Listed below are ionisation energy, surface energy and band gap of 9 films that contain strontium. All values were calculated with PBE using GPAW.

```json
[
  {"crystal": "SrClF(100)", "crystal structure": "P4/nmm", "film": "4.2 Å", "ionisation energy (eV)": 7.748, "surface energy (J/m²)": 0.22, "band gap (eV)": 5.6},
  {"crystal": "SrF2(111)", "crystal structure": "fluorite", "film": "16.9 Å", "ionisation energy (eV)": 7.675, "surface energy (J/m²)": 0.34, "band gap (eV)": 6.3},
  {"crystal": "SrMoO4(001)", "crystal structure": "I4_1/a", "film": "9.1 Å", "ionisation energy (eV)": 7.194, "surface energy (J/m²)": 0.38, "band gap (eV)": 3.6},
  {"crystal": "SrBr2(100)", "crystal structure": "Pnma", "film": "5.8 Å", "ionisation energy (eV)": 6.908, "surface energy (J/m²)": 0.09, "band gap (eV)": 4.6},
  {"crystal": "SrTe2(001)", "crystal structure": "Pa-3", "film": "11.9 Å", "ionisation energy (eV)": 4.896, "surface energy (J/m²)": 0.23, "band gap (eV)": 1.5},
  {"crystal": "SrC2(110)", "crystal structure": "I4/mmm", "film": "11.6 Å", "ionisation energy (eV)": 4.620, "surface energy (J/m²)": 0.34, "band gap (eV)": 1.7},
  {"crystal": "SrCO3(001)", "crystal structure": "Pnma", "film": "17.0 Å", "ionisation energy (eV)": 4.495, "surface energy (J/m²)": 0.56, "band gap (eV)": 3.6},
  {"crystal": "SrMgTeSe(11-20)", "crystal structure": "R3m", "film": "6.5 Å", "ionisation energy (eV)": 4.304, "surface energy (J/m²)": 0.48, "band gap (eV)": 1.8},
  {"crystal": "SrCaSi(100)", "crystal structure": "Pnma", "film": "8.1 Å", "ionisation energy (eV)": 2.224, "surface energy (J/m²)": 0.63, "band gap (eV)": 0.2}
]
```

- Ionisation energy ranges from 2.224 eV for SrCaSi(100) to 7.748 eV for SrClF(100).
- Broadly, band gap rises with ionisation energy.
- The tendency fails for SrTe2(001) and SrCO3(001): ionisation energy 4.896 eV against 4.495 eV, band gap 1.5 eV against 3.6 eV. The crystal with the higher ionisation energy, SrTe2(001), has the smaller band gap.